## Calculated band gap and ionisation energy for films that contain oxygen

For 10 films that contain oxygen, we compute the band gap and ionisation energy with HSE06@PBE, using GPAW, and collect the results in the table below. The crystal structures come from an earlier relaxation with PBEsol.

| crystal | crystal structure | film | band gap (eV) | ionisation energy (eV) |
|---|---|---|---|---|
| Na2O(111) | antifluorite | 12.8 Å | 3.029 | 4.3 |
| RbAuO2(100) | Cmcm | 7.1 Å | 2.638 | 4.9 |
| LaBiSe2O(100) | P4/nmm | 8.2 Å | 1.519 | 5.6 |
| MgO(110) | – | 10 Å, Mg at the surface | 3.679 | 6.0 |
| AlAgO2(11-20) | P6_3/mmc | 4.3 Å | 2.858 | 6.3 |
| Al2O3(100) | C2/m | 17.2 Å | 6.176 | 8.2 |
| TaBiO4(110) | I4_1/amd | 10.5 Å | 4.471 | 8.3 |
| ZrO2(001) | P2_1/c | 5.2 Å | 5.901 | 8.3 |
| ZrHfO4(010) | P2_1/m | 3.4 Å | 6.293 | 8.4 |
| SiO2(0001) | – | 7 Å, O at the surface | 5.533 | 9.9 |

The ionisation energy ranges from 4.3 eV for Na2O(111) up to 9.9 eV for SiO2(0001). The band gap and the ionisation energy mostly rise together: a larger band gap usually comes with a higher ionisation energy. Compared with LaBiSe2O(100), Na2O(111) goes against the trend. It has a larger band gap, 3.029 eV instead of 1.519 eV, and still its ionisation energy of 4.3 eV is lower than the 5.6 eV of LaBiSe2O(100).